# Crystals of space group P3m1: effective electron mass and band gap

For 10 crystals of space group P3m1 I ran r2SCAN calculations in VASP. The table gives the resulting effective electron mass and band gap. All structures had been relaxed with r2SCAN+rVV10 first. The mean atomic mass is not a calculated result. It follows from the formula.

| crystal | electron mass (mₑ) | mean atomic mass (u) | band gap (eV) |
|---|---|---|---|
| BePbS2 | 0.514 | 70 | 0.915 |
| ZnPbS2 | 0.449 | 84 | 0.998 |
| GeBiSb3S7 | 0.242 | 73 | 0.677 |
| Ge3Te2Se | 0.211 | 92 | 0.582 |
| GeBiSb3Se7 | 0.155 | 100 | 0.343 |
| MgZrGe2O5 | 0.679 | 38 | 1.290 |
| GeBi3SbS7 | 0.257 | 87 | 0.849 |
| GeBiSb3Te7 | 0.201 | 128 | 0.441 |
| HgPbS2 | 0.216 | 118 | 1.000 |
| MgPbS2 | 0.521 | 74 | 1.417 |

Crystals with a larger band gap mostly have a larger effective electron mass too. Compare HgPbS2 and BePbS2. The band gap of HgPbS2 is larger (1.000 eV against 0.915 eV), but its effective electron mass, 0.216 mₑ, is smaller than that of BePbS2, 0.514 mₑ.